**Shear modulus and volume per atom of elemental crystals**

This page collects calculated shear modulus and volume per atom for 10 elemental crystals. The calculations used LDA in CP2K.

```
crystal       shear modulus (GPa)  volume per atom (Å³)
K (bcc)                      1.39                 67.11
Na (bcc)                     3.26                 34.82
As (Cmce)                   18.85                 21.05
Se (Pbam)                   19.30                 21.49
Si (Pm-3m)                  30.26                 15.58
Ge (I4/mmm)                 38.72                 23.13
As (Pm-3m)                  43.27                 19.13
Ge (diamond)                55.04                 21.86
Si (diamond)                65.85                 19.57
Cr (bcc)                   135.81                 10.82
```

The volume per atom and the shear modulus tend to move in opposite directions. Compare Ge (I4/mmm) (volume per atom 23.13 Å³, shear modulus 38.72 GPa) with As (Cmce) (volume per atom 21.05 Å³, shear modulus 18.85 GPa). Here the crystal with the larger volume per atom has the higher shear modulus.

Likewise, Ge (diamond) and Si (Pm-3m) do not follow the tendency. The volume per atom is larger for Ge (diamond) (21.86 Å³) than for Si (Pm-3m) (15.58 Å³). The shear modulus of Ge (diamond) is nonetheless higher (55.04 GPa vs. 30.26 GPa). Cr has the highest shear modulus here (135.81 GPa). K has the lowest (1.39 GPa).